Calculations with PBEsol in SIESTA supply the minimum direct gaps of 6 crystals of space group R-3m that contain nitrogen, and the table collects the results. It should be kept in mind that the geometries come from a prior relaxation with r2SCAN. The mean atomic mass given in the table is not a result of the calculations but follows directly from the chemical formula.

```
crystal  mean atomic mass (u)  minimum direct gap (eV)
TaAuN2                    101                    0.386
TaCuN2                     68                    0.831
NaTaN2                     58                    0.973
TaAgN2                     79                    1.187
Sc4GaN5                    32                    1.278
LiTaN2                     54                    1.833
```

As a tendency, the crystals whose mean atomic mass is higher show a smaller minimum direct gap, even if a few do not fit. A counterexample is provided by TaAgN2, whose mean atomic mass of 79 u is higher than the 68 u of TaCuN2, while its minimum direct gap (1.187 eV) is nevertheless larger than the 0.831 eV of TaCuN2.